Computed mean nearest-neighbour distance and transverse speed of sound of selected crystals of space group P1

This brief collects calculated values of mean nearest-neighbour distance and transverse speed of sound for 17 crystals of space group P1. All calculations were done with PET-OMat-S in UPET.

| crystal | mean nearest-neighbour distance (Å) | transverse speed of sound (km/s) |
|---|---|---|
| CsRbSn4Br5Cl5 | 2.83 | 1.05 |
| TlAgTeS | 2.63 | 1.42 |
| Ag4SiGeS6 | 2.29 | 1.86 |
| MgZnCd2Se4 | 2.56 | 1.95 |
| MgZnCd2Te2S2 | 2.52 | 1.96 |
| Mg3Zn2Cd5Se4S6 | 2.49 | 2.14 |
| AlGaBiP | 2.50 | 2.28 |
| Mg7Zn2CdSe4S6 | 2.46 | 2.49 |
| AlGa3Sb2As2 | 2.54 | 2.57 |
| Ga4In2As3P3 | 2.45 | 2.76 |
| Li2CuWMoO8 | 1.89 | 2.86 |
| Al3Ga2In3As2P6 | 2.43 | 3.08 |
| Si20Ge2SnPb | 2.39 | 3.92 |
| Y2Al3GaN6 | 1.97 | 4.10 |
| HfTiV2O8 | 1.91 | 4.11 |
| HfSi4GeN8 | 1.77 | 4.12 |
| Al3In2BN6 | 1.82 | 4.66 |

In most cases, a crystal whose transverse speed of sound is higher has a smaller mean nearest-neighbour distance. The trend does not hold for AlGa3Sb2As2 and Ag4SiGeS6. Although AlGa3Sb2As2 has a higher transverse speed of sound (2.57 km/s versus 1.86 km/s), its mean nearest-neighbour distance is larger, at 2.54 Å compared with 2.29 Å. At 4.66 km/s, the transverse speed of sound of Al3In2BN6 is the highest in the set. At the other end is CsRbSn4Br5Cl5, with 1.05 km/s.